The table below lists the maximum zone-centre phonon frequency without LO shift, density and minimum optical phonon frequency of 15 crystals that contain selenium, all calculated at the LDA level with SIESTA.

<table>
<tr><th>crystal</th><th>structure</th><th>max. phonon at Γ, no LO shift (cm⁻¹)</th><th>density (g/cm³)</th><th>min. optical phonon at Γ (cm⁻¹)</th></tr>
<tr><td>Ga2SeO2</td><td>I4/mmm</td><td>651.8</td><td>6.356</td><td>-89.1</td></tr>
<tr><td>Al2TeSe</td><td>P-6m2</td><td>458.3</td><td>3.980</td><td>14.7</td></tr>
<tr><td>Re2SeS3</td><td>P3m1</td><td>373.7</td><td>8.931</td><td>32.0</td></tr>
<tr><td>WMoTeSe3</td><td>P3m1</td><td>344.3</td><td>8.585</td><td>31.1</td></tr>
<tr><td>Zn2SeS</td><td>P3m1</td><td>321.7</td><td>4.863</td><td>54.4</td></tr>
<tr><td>WTeSe</td><td>P-3m1</td><td>284.4</td><td>9.943</td><td>27.4</td></tr>
<tr><td>Ni2TeSe</td><td>P4mm</td><td>263.0</td><td>7.593</td><td>112.3</td></tr>
<tr><td>Zn4Hg2Te3Se3</td><td>P3m1</td><td>258.4</td><td>6.777</td><td>17.2</td></tr>
<tr><td>CdAu2GeSe4</td><td>I-42m</td><td>253.5</td><td>7.265</td><td>-30.4</td></tr>
<tr><td>InCuSe2</td><td>P3m1</td><td>235.3</td><td>5.910</td><td>32.7</td></tr>
<tr><td>Zn3Te2Se</td><td>Imm2</td><td>230.5</td><td>5.651</td><td>48.6</td></tr>
<tr><td>Ge2SeS</td><td>R-3m</td><td>208.0</td><td>5.211</td><td>-69.5</td></tr>
<tr><td>Pb8Se7S</td><td>Pmmm</td><td>186.1</td><td>8.372</td><td>29.4</td></tr>
<tr><td>GeSn2Te2Se</td><td>P-3m1</td><td>164.1</td><td>6.477</td><td>-47.5</td></tr>
<tr><td>SnSe</td><td>P4/nmm</td><td>124.1</td><td>6.273</td><td>53.7</td></tr>
</table>

Within this table, the maximum zone-centre phonon frequency without LO shift and the density show no clear relation to one another. At 9.943 g/cm³, the density of WTeSe is the highest in the table, whereas that of Al2TeSe, at 3.980 g/cm³, is the lowest. As is customary, imaginary phonon frequencies appear in the table as negative numbers. Any such value indicates that the structure in question is not stable as it stands. The calculations leave open whether every crystal considered here can be produced, and certain of them are known only as hypothetical structures.